Calculated maximum gap near the Fermi level and maximum atomic spin moment of point defects in crystals that contain oxygen

The table lists the maximum gap near the Fermi level and maximum atomic spin moment of 9 point defects in crystals that contain oxygen, all calculated with SCAN in VASP. Before these calculations, all structures had been relaxed with r2SCAN.

```
crystal    crystal structure                              defect  max. gap near the Fermi level (eV)  max. spin moment of an atom (μB)
Na2MoO4               spinel          Ta-doped, cell of 56 atoms                                 4.6                               0.2
La2O3                  P-3m1          Sr-doped, cell of 30 atoms                                 4.3                               0.1
ZrHf3O8                I-42m          Cu-doped, cell of 24 atoms                                 3.6                               0.4
HfSiO4              I4_1/amd          Br-doped, cell of 36 atoms                                 2.6                               0.2
LiHO                       –  H vacancy, sheet, cell of 23 atoms                                 2.5                               0.7
MgMnO2                  C2/m          Fe-doped, cell of 32 atoms                                 1.4                               4.5
SiGe3O8                  R-3          Sb-doped, cell of 24 atoms                                 1.2                               0.3
ZrHfTi2O8               Cmm2                               25% V                                 0.7                               1.0
WO3                ReO3 type           N-doped, cell of 32 atoms                                 0.4                               0.6
```

Crystals with a larger maximum gap near the Fermi level mostly had a smaller maximum atomic spin moment. Fe-doped MgMnO2 and N-doped WO3 went against this. With a maximum gap near the Fermi level of 1.4 eV, Fe-doped MgMnO2 exceeded N-doped WO3, at 0.4 eV, yet the maximum atomic spin moment of Fe-doped MgMnO2 was 4.5 μB and thus larger than the 0.6 μB of N-doped WO3.

Another exception concerned the H vacancy in LiHO and Sb-doped SiGe3O8. Although the H vacancy in LiHO had the larger maximum gap near the Fermi level, at 2.5 eV against 1.2 eV, its maximum atomic spin moment was larger, at 0.7 μB against 0.3 μB for Sb-doped SiGe3O8. Of the crystals in the table, Ta-doped Na2MoO4 had the largest maximum gap near the Fermi level, at 4.6 eV, and N-doped WO3 the smallest, at 0.4 eV.